**Calculated work function and mean nearest-neighbour distance of films with (001) faces**

The work function and mean nearest-neighbour distance of 9 films with (001) faces are shown below. They were computed with the unnamed plane-wave code at the PBEsol level.

```
crystal	crystal structure	film	work function (eV)	mean nearest-neighbour distance (Å)
IrO2(001)	Pa-3	7.3 Å	5.539	1.9340
Ni3Se4(001)	C2/m	10.5 Å	5.191	2.3025
NiGe(001)	–	9 Å, Ge at the surface	4.556	2.3317
AlCo3Ru2(001)	–	12 Å, Al at the surface	4.729	2.4007
Al3Fe4(001)	I4/mmm	9.8 Å	3.744	2.4589
TiSi2(001)	–	11 Å, Ti at the surface	3.752	2.5080
Zr3Hf4TiSi8(001)	–	12 Å, Ti at the surface	3.496	2.5369
Ti2MoSi6(001)	C222	12.9 Å	3.737	2.5386
LaAs(001)	rock salt	9.2 Å	3.702	3.0011
```

The mean nearest-neighbour distance and the work function tend to move in opposite directions. A larger mean nearest-neighbour distance usually goes with a smaller work function. AlCo3Ru2(001) goes against this tendency when set beside NiGe(001). Its mean nearest-neighbour distance is larger (2.4007 Å against 2.3317 Å). Its work function is larger (4.729 eV against 4.556 eV). The work function ranges from 3.496 eV for Zr3Hf4TiSi8(001) to 5.539 eV for IrO2(001).